Collected here are the maximum gap near the Fermi level, distance to the site's neighbours and change in volume per atom of 11 point defects in crystals that contain nitrogen, as obtained from PBEsol calculations in VASP.

| crystal | crystal structure | defect | max. gap near the Fermi level (eV) | mean distance to neighbours (Å) | change in volume (%) |
|---|---|---|---|---|---|
| TaNO | P2_1/c | Se-doped, cell of 24 atoms | 1.45 | 2.4243 | 6.616 |
| Sc3Al2N5 | C2/m | Sr-doped, cell of 30 atoms | 0.55 | 2.3809 | 3.839 |
| Y4AlInN6 | P3m1 | 5.56% C | 0.57 | 2.3596 | 0.605 |
| ScN | P6_3/mmc | Pb-doped, cell of 32 atoms | 0.23 | 2.3216 | 2.076 |
| Sc3AlInN5 | R3m | 6.67% O | 0.58 | 2.2809 | −0.065 |
| Sc2InN3 | I4/mmm | Al-doped, cell of 30 atoms | 0.60 | 2.1670 | −1.396 |
| SiGe2Sn3N8 | C2/m | Ga-doped, cell of 28 atoms | 1.23 | 2.0609 | −1.937 |
| Al5InN6 | P3m1 | Mg-doped, cell of 48 atoms | 1.88 | 2.0187 | −1.155 |
| GaAlN2 | P-4m2 | 12.5% Ge | 2.68 | 1.8948 | 0.362 |
| Si3N4 | I-43d | 12.5% C | 2.59 | 1.8186 | 2.281 |
| NaNO3 | R-3c | Si-doped, cell of 30 atoms | 2.99 | 1.5746 | 3.198 |

- In most cases, a crystal with a larger maximum gap near the Fermi level has a smaller distance to the site's neighbours.
- Compared with Pb-doped ScN, Se-doped TaNO has the larger maximum gap near the Fermi level (1.45 eV against 0.23 eV). Even so, its distance to the site's neighbours is larger: 2.4243 Å against 2.3216 Å.
- A mean distance to the site's neighbours of 2.2876 Å is found for the 4 crystals that contain scandium, compared with 2.0216 Å for the others.